# Formation energy and density of crystals that contain barium

For 15 crystals that contain barium I calculated the formation energy and density with SevenNet-0, running the calculations in SevenNet 0.13.0. The table lists the results.

```
crystal                 formation energy (eV/atom)  density (g/cm³)
BaSrTa2O6 (Fm-3m)                          -2.9019              8.2
BaCaSn4Pb2O12 (P4/mmm)                     -1.7804              7.4
Ba2TaAlO6 (P4/mmm)                         -2.9863              7.3
BaSrZrHfO6 (Pmmm)                          -3.3277              6.6
BaNi2As2 (I4/mmm)                          -0.6849              6.6
BaNaZrBiO6 (F-43m)                         -2.1896              6.1
Ba2NbBiO6 (Pmm2)                           -2.3997              6.1
BaZrNbSnO6 (P4mm)                          -2.5600              6.0
Ba2ZrTiO6 (P4mm)                           -3.1843              5.9
BaSnCO (P3m1)                              -0.6024              5.8
Ba2TeO (R-3m)                              -2.0300              5.5
BaSrTi2O6 (P4/mmm)                         -3.1543              5.4
Ba3Cu3SiGe2 (R32)                          -0.3669              5.4
BaCaZr2O6 (Cmmm)                           -3.2029              5.2
BaCaMg2Zn2 (Amm2)                          -0.1514              3.6
```

In this table I see no clear relation between the density and the formation energy.